The following table gives the maximum atomic spin moment and maximum gap near the Fermi level of 6 point defects in crystals that contain chlorine. The values are results of r2SCAN+D3(BJ) calculations carried out in the unnamed code. The crystal structures had been relaxed beforehand with PBE+D3(BJ).

```
crystal       crystal structure                                                               defect  max. spin moment of an atom (μB)  max. gap near the Fermi level (eV)
VBrCl                        Cm                                           Se-doped, cell of 36 atoms                             2.431                                 1.7
Cd2BrCl3                   P3m1                                            S-doped, cell of 24 atoms                             0.549                                 2.8
HfNCl                      R-3m  C-doped, +1.6% biaxial strain in the (0001) plane, cell of 24 atoms                             0.418                                 1.4
Ta2Br5Cl3                    Cm                           Br vacancy (site 2 of 3), cell of 29 atoms                             0.272                                 0.9
Nb2Br5Cl3                    Cm                           Cl vacancy (site 2 of 3), cell of 29 atoms                             0.148                                 0.8
Zr2TiSnN4Cl4               Fmm2                                           Sb-doped, cell of 36 atoms                             0.109                                 0.9
```

The largest maximum gap near the Fermi level belongs to S-doped Cd2BrCl3 (2.8 eV) and the smallest to the Cl vacancy in Nb2Br5Cl3 (0.8 eV). The maximum gap near the Fermi level and the maximum atomic spin moment broadly go together: crystals whose maximum gap near the Fermi level is larger mostly have a larger maximum atomic spin moment. The tendency fails for S-doped Cd2BrCl3 relative to Se-doped VBrCl: the maximum gap near the Fermi level is larger for S-doped Cd2BrCl3 (2.8 eV, as against 1.7 eV), whereas the maximum atomic spin moment is smaller (0.549 μB, as against 2.431 μB).